# Table of substitution energy, distance to the site's neighbours, change in volume per atom and gap between filled and empty levels for strontium-doped crystals

Below are the calculated substitution energy, distance to the site's neighbours, change in volume per atom and gap between filled and empty levels of 9 strontium-doped crystals. All values come from PBEsol calculations in the unnamed plane-wave code.

```
crystal,crystal structure,defect,substitution energy (eV),mean distance to neighbours (Å),change in volume (%),gap between filled and empty levels (eV)
BaYAgTe3,Cmcm,"Sr-doped, cell of 36 atoms",0.38,3.5801,-0.734,0.58
Ba2ZrO4,I4/mmm,"Sr-doped, cell of 35 atoms",0.09,2.8071,-0.826,3.02
Ba3AlAs3,Cmce,"Sr-doped, cell of 28 atoms",0.12,3.3511,-0.906,0.60
K4BrCl3,R-3m,"Sr-doped, +1% biaxial strain in the (0001) plane, cell of 32 atoms",0.84,2.9228,1.387,0.00
CaPdBN,P4/nmm,"Sr-doped, cell of 64 atoms",0.30,2.6609,0.584,0.00
Ba3MoO6,C2/m,"Sr-doped, cell of 40 atoms",-0.68,2.4536,-1.644,2.02
BaTiO3,P4mm,"Sr-doped, cell of 40 atoms",-0.10,2.7824,-0.828,1.85
LaScO3,Pnma,"Sr-doped, cell of 40 atoms",3.66,2.6777,0.149,0.00
K2NbSbO6,Pmm2,"Sr-doped, cell of 40 atoms",-3.05,2.7692,1.986,0.00
```

The mean gap between filled and empty levels is 1.61 eV for the 5 crystals that contain barium and 0.00 eV for all others. As a tendency, the change in volume per atom is smaller for the crystals with a larger gap between filled and empty levels. Sr-doped Ba2ZrO4 and Sr-doped Ba3AlAs3 run against this tendency. The gap between filled and empty levels is 3.02 eV for Sr-doped Ba2ZrO4 and 0.60 eV for Sr-doped Ba3AlAs3, but the change in volume per atom of Sr-doped Ba2ZrO4, -0.826 %, is larger than that of Sr-doped Ba3AlAs3, -0.906 %. Defect energies are for neutral defects, with atoms exchanged against the pure elements.